Crystals that contain lead: effective electron mass and effective hole mass

For 7 crystals that contain lead, we compute the effective electron mass and effective hole mass with PBE, using CP2K, and collect the results in the table below. For the geometry, we rely on a prior relaxation with PBEsol. The column for mean atomic mass needs no calculation, since the formula alone determines it.

```
crystal      structure  mean atomic mass (u)  electron mass (mₑ)  hole mass (mₑ)
Ba3ZrPb2O9       P-3m1                 70.77                 0.2           1.148
Ti4Pt4SnPb3      P-43m                142.67                 0.6           0.676
ZrHfPb2O6         I4/m                 78.01                 0.3           0.717
HfTiPb2O6        Fm-3m                 73.68                 0.8           0.429
CdPbTeSO6           Pm                 57.53                 1.1           1.265
Nb2PbO6             R3                 54.33                 4.0           1.963
HfTi2Pb3O9      P4/mmm                 69.32                 0.7           0.420
```

Of all the crystals here, Nb2PbO6 shows the largest effective electron mass, at 4.0 mₑ, while Ba3ZrPb2O9 shows the smallest effective electron mass, at 0.2 mₑ. As a rule, the table shows a smaller effective electron mass for crystals whose mean atomic mass is higher. The trend breaks for Ti4Pt4SnPb3 and Ba3ZrPb2O9. Although the mean atomic mass of Ti4Pt4SnPb3 is higher (142.67 u, compared with 70.77 u for Ba3ZrPb2O9), the effective electron mass of Ti4Pt4SnPb3 is larger (0.6 mₑ, compared with 0.2 mₑ).